**Table of density of states near the Fermi level, surface energy and work function for films that contain nitrogen**

This file holds density of states near the Fermi level, surface energy and work function for 15 films that contain nitrogen. The values come from PBEsol calculations run in SIESTA.

<table>
<tr><th>crystal</th><th>crystal structure</th><th>film</th><th>DOS within 0.2 eV of the Fermi level (states/eV per atom)</th><th>surface energy (J/m²)</th><th>work function (eV)</th></tr>
<tr><td>HfTiN(110)</td><td>Pmn2_1</td><td>8.0 Å</td><td>1.0</td><td>2.808</td><td>2.59</td></tr>
<tr><td>Nb2V2CN3(100)</td><td>Imm2</td><td>4.3 Å</td><td>0.9</td><td>3.346</td><td>3.69</td></tr>
<tr><td>Zr2HfTiN2(010)</td><td>Amm2</td><td>11.4 Å</td><td>0.8</td><td>2.590</td><td>2.75</td></tr>
<tr><td>ZrTiN(100)</td><td>Cmmm</td><td>10.4 Å</td><td>0.7</td><td>2.336</td><td>3.00</td></tr>
<tr><td>WN(11-20)</td><td>WC type</td><td>7.1 Å</td><td>0.6</td><td>2.344</td><td>4.27</td></tr>
<tr><td>VW2CN2(010)</td><td>Amm2</td><td>5.7 Å</td><td>0.6</td><td>3.256</td><td>4.19</td></tr>
<tr><td>Ta3Mo3N4(110)</td><td>P4mm</td><td>8.5 Å</td><td>0.6</td><td>2.441</td><td>3.22</td></tr>
<tr><td>MoN(10-10)</td><td>P6_3/mmc</td><td>4.9 Å</td><td>0.5</td><td>2.337</td><td>4.43</td></tr>
<tr><td>Zr3CN2(10-10)</td><td>P-3m1</td><td>5.6 Å</td><td>0.5</td><td>3.118</td><td>3.06</td></tr>
<tr><td>TiN(001)</td><td>rock salt</td><td>10.5 Å</td><td>0.4</td><td>1.572</td><td>2.87</td></tr>
<tr><td>TaWN2(11-20)</td><td>P3m1</td><td>4.5 Å</td><td>0.4</td><td>1.681</td><td>3.39</td></tr>
<tr><td>Zr2CN(100)</td><td>P4/nmm</td><td>8.2 Å</td><td>0.3</td><td>3.361</td><td>2.64</td></tr>
<tr><td>Ti2InN3(10-10)</td><td>P-3m1</td><td>10.6 Å</td><td>0.3</td><td>1.692</td><td>3.60</td></tr>
<tr><td>Ca2N(11-20)</td><td>R-3m</td><td>3.6 Å</td><td>0.3</td><td>0.867</td><td>0.86</td></tr>
<tr><td>HfTiCrN3(110)</td><td>I4mm</td><td>6.5 Å</td><td>0.3</td><td>1.464</td><td>2.73</td></tr>
</table>

The work function is largest for MoN(10-10) and smallest for Ca2N(11-20). The values are 4.43 eV and 0.86 eV. In this table, the work function says little about the density of states near the Fermi level. Of the crystals listed, 3 contain tungsten. On average their work function is 3.95 eV. The other crystals average 2.95 eV.